# Density and mean nearest-neighbour distance for a set of crystals of 5 elements

Listed below are the density and mean nearest-neighbour distance of 12 crystals of 5 elements, as calculated with PBE+D3(BJ) in SIESTA.

\begin{tabular}{lrrr}
\hline
crystal & structure & density (g/cm³) & mean nearest-neighbour distance (Å) \\
\hline
Al2Ga2In4SbAs7 & Amm2 & 5.05 & 2.541 \\
KBaNaSnO4 & P-1 & 4.76 & 2.283 \\
In2AgAuI2N2 & C2 & 6.89 & 2.332 \\
MgZnCd2S2O2 & Amm2 & 4.44 & 2.137 \\
AlGaInSe2S & Cm & 4.40 & 2.449 \\
K3Ba2NaSn2O8 & P1 & 4.74 & 2.303 \\
SrSiGePbO6 & Pmmm & 7.48 & 2.020 \\
Zn3Hg3Te2Se3S & P31m & 6.65 & 2.516 \\
Mg2ZnHgTe3Se & Pm & 5.32 & 2.644 \\
KBa2Na3Sn2O8 & P1 & 4.82 & 2.257 \\
Zn2Cd2GeSnO8 & Pmm2 & 6.30 & 2.015 \\
AlGaIn2Sb3As & Amm2 & 5.20 & 2.620 \\
\hline
\end{tabular}

Between mean nearest-neighbour distance and density there is no evident trend across the listed crystals.